## Comparison of bulk modulus and lattice parameter a across crystals of space group P-43m that contain carbon

This page collects the bulk modulus and lattice parameter a of 6 crystals of space group P-43m that contain carbon, as calculated with PET-MAD-S 1.6 in UPET 0.3.1.

```
crystal	bulk modulus (GPa)	a (Å)
Sn5C3	88.52	5.445
Ge3Sn4C	64.54	5.857
Hf3TaC4	170.65	4.971
Si4Ge3C	101.82	5.239
SiSn3C4	159.63	4.873
Si3SnC4	191.10	4.535
```

In this set, Ge3Sn4C has the lowest bulk modulus, at 64.54 GPa, and Si3SnC4 the highest bulk modulus, at 191.10 GPa. There is a general tendency here: where the bulk modulus is higher, the lattice parameter a is usually smaller. One exception is Hf3TaC4 against SiSn3C4: Hf3TaC4 has the higher bulk modulus (170.65 GPa against 159.63 GPa), yet its lattice parameter a is larger, at 4.971 Å compared with 4.873 Å. The mean bulk modulus is 150.85 GPa for the 3 crystals that contain silicon and 107.90 GPa for all the others.